## Overview of gap between filled and empty levels and maximum atomic spin moment in manganese-doped crystals that contain sulfur

The table lists the gap between filled and empty levels and maximum atomic spin moment of 7 manganese-doped crystals that contain sulfur, calculated with HSE06 in VASP 6.6.1. Geometries come from a prior relaxation with r2SCAN.

\begin{tabular}{lrrrr}
\hline
crystal & crystal structure & defect & gap between filled and empty levels (eV) & max. spin moment of an atom (μB) \\
\hline
PbS & rock salt & Mn-doped, cell of 32 atoms & 0.867 & 4.5 \\
MgZnCd2S4 & P3m1 & Mn-doped, cell of 32 atoms & 2.597 & 4.5 \\
Cd2HgSeS2 & P3m1 & Mn-doped, cell of 24 atoms & 0.950 & 4.5 \\
Cu2ZnSnS4 & I-4 & Mn-doped, cell of 32 atoms & 1.297 & 4.4 \\
CuSbS2 & Pnma & Mn-doped, cell of 32 atoms & 0.000 & 4.4 \\
CuCSN & R3m & Mn-doped, cell of 32 atoms & 0.539 & 3.8 \\
SiS2 & I-42d & Mn-doped, cell of 24 atoms & 0.000 & 3.6 \\
\hline
\end{tabular}

There is a positive tendency: where the maximum atomic spin moment is larger, the gap between filled and empty levels is usually larger. The tendency does not hold for Mn-doped PbS and Mn-doped Cu2ZnSnS4. Although Mn-doped PbS has a larger maximum atomic spin moment (4.5 μB against 4.4 μB), its gap between filled and empty levels is smaller (0.867 eV against 1.297 eV).